# Computed mean nearest-neighbour distance, density and formation energy of crystals of two elements

Listed below are 12 crystals of two elements together with their mean nearest-neighbour distance, density and formation energy. These quantities were computed with MACE-MPA-0, and the calculations were run in MACE 0.3.16.

\begin{tabular}{lrrrr}
\hline
crystal & structure & mean nearest-neighbour distance (Å) & density (g/cm³) & formation energy (eV/atom) \\
\hline
YNi3 & Cu3Au type & 2.738 & 7.6 & -0.2071 \\
SnSe2 & Fd-3m & 2.755 & 5.5 & -0.3650 \\
Ni3Au & Cu3Au type & 2.617 & 12.2 & 0.1008 \\
Ru2Ge3 & P-4c2 & 2.430 & 9.0 & -0.3379 \\
Ti2Ru & antifluorite & 2.592 & 6.1 & -0.1313 \\
HfSn & CsCl type & 3.080 & 11.0 & -0.0721 \\
TaC & zinc blende & 2.078 & 11.6 & -0.0914 \\
Co3Pd & Imm2 & 2.517 & 9.6 & 0.0812 \\
Zn3Ag & P-6m2 & 2.723 & 8.0 & -0.0220 \\
ZrSe2 & Pca2\_1 & 2.690 & 5.9 & -1.1692 \\
La2O3 & Pbcn & 2.384 & 6.2 & -3.5557 \\
CdS & rock salt & 2.753 & 5.7 & -0.5131 \\
\hline
\end{tabular}

- The density and the formation energy vary largely in the same direction: a higher density usually coincides with a higher formation energy.
- One deviation concerns La2O3 and SnSe2. The density is higher for La2O3, at 6.2 g/cm³ against 5.5 g/cm³, but the formation energy of La2O3, -3.5557 eV/atom, is lower than that of SnSe2, -0.3650 eV/atom.
- Among the crystals in the table, Ni3Au has the highest formation energy, at 0.1008 eV/atom, and La2O3 has the lowest formation energy, at -3.5557 eV/atom.
- For Ti2Ru the density is 6.1 g/cm³ and for La2O3 it is 6.2 g/cm³, almost the same value, while the formation energy amounts to -0.1313 eV/atom for the former and -3.5557 eV/atom for the latter.